For 7 sheets that contain zinc, we calculate the energy above the bulk and layer spacing with SevenNet-0+D3(BJ), running the calculations in SevenNet, and collect the results in the table below.

```
crystal	form	energy above the bulk (J/m²)	layer spacing (Å)
ZnSn7O8	2 layers	0.423	4.681
ZnSnSe2	3 layers	0.351	7.630
ZnCdP2S6	2 layers	0.300	6.427
Zn2PI	2 layers	0.296	7.247
ZnI2	3 layers	0.222	6.268
MgZnCl4	2 layers	0.184	5.923
ZnCdBr4	2 layers	0.183	6.295
```

The layer spacing ranges from 4.681 Å for ZnSn7O8 up to 7.630 Å for ZnSnSe2. Knowing the energy above the bulk of a crystal here tells us little about its layer spacing.